The values in this table are work function and maximum atomic spin moment for 6 films that contain chromium, calculated in SIESTA at the AM05 level. The atomic positions and cell shapes were taken from a prior PBEsol relaxation.

| crystal | crystal structure | film | work function (eV) | max. spin moment of an atom (μB) |
|---|---|---|---|---|
| CrAgTe2(11-20) | P-3m1 | 6.3 Å | 4.69 | 3.290 |
| CrCuS2(11-20) | R3m | 6.9 Å | 4.73 | 3.086 |
| Nb2MnCrP2(100) | Pmn2_1 | 7.0 Å | 3.80 | 2.997 |
| NbCrO4(100) | I-4m2 | 5.8 Å | 4.39 | 2.659 |
| TiCr2S4(001) | C2/m | 15.8 Å | 4.67 | 2.571 |
| HfTaCrN3(010) | Imm2 | 8.7 Å | 2.77 | 2.398 |

The largest maximum atomic spin moment in the table belongs to CrAgTe2(11-20) (3.290 μB), and the smallest to HfTaCrN3(010) (2.398 μB). If you compare work functions and maximum atomic spin moments, the crystals with the larger work functions mostly also have the larger maximum atomic spin moments. TiCr2S4(001) goes against this. Its work function is larger than that of Nb2MnCrP2(100) (4.67 eV against 3.80 eV), yet its maximum atomic spin moment is smaller (2.571 μB against 2.997 μB). A similar work function does not mean a similar maximum atomic spin moment. CrAgTe2(11-20) has 4.69 eV and TiCr2S4(001) has 4.67 eV, yet the maximum atomic spin moments are 3.290 μB and 2.571 μB.